Data on defect formation energy and maximum gap near the Fermi level for oxygen interstitials

Using Quantum ESPRESSO at the PBE level, we calculated the defect formation energy and maximum gap near the Fermi level of 10 oxygen interstitials. The table summarizes the results.

```
crystal     crystal structure                                                                   defect  defect formation energy (eV)  max. gap near the Fermi level (eV)
LiSiNO                 Pca2_1                                         O interstitial, cell of 33 atoms                          1.45                               4.579
LiTaO3                    R-3                                         O interstitial, cell of 41 atoms                          1.25                               3.917
CsRbGeF6                F-43m                                         O interstitial, cell of 37 atoms                          2.32                               3.528
Al2GaInO6               P-3m1                                         O interstitial, cell of 31 atoms                          2.00                               2.543
SnSiO4                   Cmmm                                         O interstitial, cell of 25 atoms                          1.94                               2.012
MgZnO2                  P-4m2                                         O interstitial, cell of 33 atoms                          1.45                               1.887
KLiTe                  P4/nmm  O interstitial, −1% biaxial strain in the (001) plane, cell of 25 atoms                         -1.04                               1.850
Al3InN4                  P3m1                                         O interstitial, cell of 33 atoms                          0.93                               1.417
Al2Ga3InN6               P3m1                                         O interstitial, cell of 37 atoms                          0.65                               1.168
GaN                 rock salt                                         O interstitial, cell of 33 atoms                          0.86                               0.661
```

The O interstitial in LiSiNO has the largest maximum gap near the Fermi level in the table at 4.579 eV, while the O interstitial in GaN has the smallest at 0.661 eV. In most cases, the maximum gap near the Fermi level is larger where the defect formation energy is higher. Compared with the O interstitial in LiTaO3, the O interstitial in SnSiO4 has a higher defect formation energy, 1.94 eV against 1.25 eV, and nevertheless a smaller maximum gap near the Fermi level, 2.012 eV against 3.917 eV. All defects are neutral, and their energies refer to atoms exchanged with the pure elements.